We calculate the minimum direct gap and electron affinity of 10 films with (100) faces with HSE06, using VASP, and collect the results in the table below. A relaxation with PBE precedes these calculations and fixes the structures.

| crystal | crystal structure | film | minimum direct gap (eV) | electron affinity (eV) |
|---|---|---|---|---|
| Mg6SiGe2(100) | Immm | 9.1 Å | 0.85 | 3.2 |
| GaIn2SbAs2(100) | Imm2 | 8.8 Å | 1.50 | 3.7 |
| MgHg2Te2Se(100) | I-4m2 | 6.9 Å | 1.52 | 4.2 |
| Mg2SiSnN4(100) | I-4 | 4.7 Å | 1.75 | 3.4 |
| Ga2SbP(100) | Pmn2_1 | 8.3 Å | 2.22 | 3.6 |
| TaNbO5(100) | Pmn2_1 | 9.6 Å | 3.61 | 3.8 |
| AlInO3(100) | C2/m | 12.8 Å | 3.99 | 3.8 |
| SnSiO4(100) | I-4 | 5.3 Å | 4.31 | 4.8 |
| CaLaAlO4(100) | I4mm | 7.5 Å | 4.35 | 1.5 |
| K4NaCl5(100) | C2/m | 19.1 Å | 4.69 | 1.1 |

The minimum direct gap does not follow the electron affinity in any clear way across these crystals. SnSiO4(100) gives the largest electron affinity, 4.8 eV. At the other end, K4NaCl5(100) gives 1.1 eV.